### Computed values of band gaps for crystals that contain calcium

For 10 crystals that contain calcium, the table gives the band gaps as calculated with HSE06@PBE in GPAW. All structures used here had first been relaxed with PBEsol. The mean atomic mass is not a result of the calculations but follows directly from the formula.

```json
[
  {"crystal": "BaCaHf2O6 (Pmm2)", "band gap (eV)": 5.598, "mean atomic mass (u)": 63},
  {"crystal": "BaCaLi2H6 (Fm-3m)", "band gap (eV)": 2.929, "mean atomic mass (u)": 20},
  {"crystal": "Ca3NF3 (Pm-3m)", "band gap (eV)": 3.441, "mean atomic mass (u)": 27},
  {"crystal": "Ca6As3BrCl2 (P31m)", "band gap (eV)": 2.386, "mean atomic mass (u)": 51},
  {"crystal": "Ca2HfSnO6 (Pmm2)", "band gap (eV)": 4.980, "mean atomic mass (u)": 47},
  {"crystal": "CaZnTeSe (P3m1)", "band gap (eV)": 2.285, "mean atomic mass (u)": 78},
  {"crystal": "CaSO4 (F-43m)", "band gap (eV)": 6.683, "mean atomic mass (u)": 23},
  {"crystal": "SrCa3O4 (C2/m)", "band gap (eV)": 5.410, "mean atomic mass (u)": 34},
  {"crystal": "SrCaZr2O6 (I-42m)", "band gap (eV)": 5.727, "mean atomic mass (u)": 41},
  {"crystal": "CaLiN (Pnma)", "band gap (eV)": 2.548, "mean atomic mass (u)": 20}
]
```

Of the crystals in the table, CaSO4 has the largest band gap, 6.683 eV, and CaZnTeSe the smallest band gap, 2.285 eV. The table shows no clear relation between mean atomic mass and band gap. A mean band gap of 5.680 eV is found for the 5 crystals that contain oxygen, compared with 2.718 eV for the rest.